Table of volume per atom and density for crystals that contain calcium

This table contains calculated values of the volume per atom and density for 15 crystals that contain calcium. The calculations were made with MACE-MPA-0 in MACE 0.3.16.

| crystal | structure | volume per atom (Å³) | density (g/cm³) |
|---|---|---|---|
| CaHfRu2O6 | R32 | 11.174 | 7.7 |
| CaMg3H8 | Immm | 11.283 | 1.5 |
| CaRuO3 | cubic perovskite | 12.189 | 5.2 |
| Ca3WO6 | P2_1/c | 13.376 | 5.0 |
| BaCaMn2O6 | P-6m2 | 13.475 | 4.7 |
| CaCdSn2O6 | R3 | 13.703 | 5.9 |
| Ca2CdO3 | P-3m1 | 13.904 | 4.8 |
| BaCaHf2O6 | Amm2 | 14.442 | 7.2 |
| CaCdBi4O12 | Pm | 15.044 | 7.2 |
| CaFe2AsP | I4mm | 15.367 | 5.6 |
| CaGa2 | P6_3/mmc | 21.189 | 4.7 |
| CaZrAs2 | R-3m | 23.268 | 5.0 |
| CaLi2 | I4/mmm | 27.678 | 1.1 |
| CaTl3 | Cu3Au type | 29.049 | 9.3 |
| BaCa5 | C2/m | 45.447 | 2.1 |

The volume per atom ranges from 11.174 Å³ for CaHfRu2O6 to 45.447 Å³ for BaCa5. The volume per atom and the density do not appear to be related in any clear way here.

Density is obtained as the mean atomic mass divided by the volume per atom. With the mass in u and the volume in Å³, the quotient is multiplied by 1.6605 to give g/cm³. Despite almost equal values of volume per atom, 11.174 Å³ for CaHfRu2O6 and 11.283 Å³ for CaMg3H8, the density is 7.7 g/cm³ for the one and 1.5 g/cm³ for the other. A mean volume per atom of 13.413 Å³ is found for the 8 crystals that contain oxygen, compared with 24.754 Å³ for the rest.